Calculated minimum direct gaps of crystals that contain sulfur

The table lists minimum direct gaps for 17 crystals that contain sulfur, calculated with LDA in Quantum ESPRESSO. The calculations used structures previously relaxed with r2SCAN. Unlike the other quantities, the mean atomic mass requires no calculation beyond the formula.

| crystal | structure | mean atomic mass (u) | minimum direct gap (eV) |
|---|---|---|---|
| Zr2Si2SO7 | Cm | 31.9 | 3.1 |
| CuCSN | P6_3mc | 30.4 | 2.1 |
| Ag3AsS3 | R3c | 70.7 | 1.5 |
| Cu2SiS3 | Cmc2_1 | 41.9 | 1.4 |
| Mg2CdSeS2 | Cmc2_1 | 50.7 | 2.1 |
| Al4SeC2S | I-4 | 30.4 | 1.4 |
| TlBS3 | P2_1/c | 62.3 | 1.7 |
| BaCu2S2 | I4/mmm | 65.7 | 0.4 |
| ZnAlInTe2S2 | C2 | 75.2 | 0.8 |
| SnS2 | Fd-3m | 60.9 | 1.1 |
| Zn2Pb2Se3S | Pm | 101.8 | 0.9 |
| Zn6Te5S | P31m | 88.5 | 0.9 |
| CoAsS | P2_13 | 55.3 | 1.2 |
| ZnS | wurtzite | 48.7 | 2.0 |
| Pb5Te2SeS2 | I4mm | 143.4 | 0.6 |
| ZnHgS2 | P6_3mc | 82.5 | 0.2 |
| Cd4Se3S | P3m1 | 89.8 | 0.3 |

Where the mean atomic mass is higher, the minimum direct gap is mostly smaller. An exception is Mg2CdSeS2: its mean atomic mass is higher than that of Al4SeC2S (50.7 u against 30.4 u), but its minimum direct gap is larger (2.1 eV against 1.4 eV).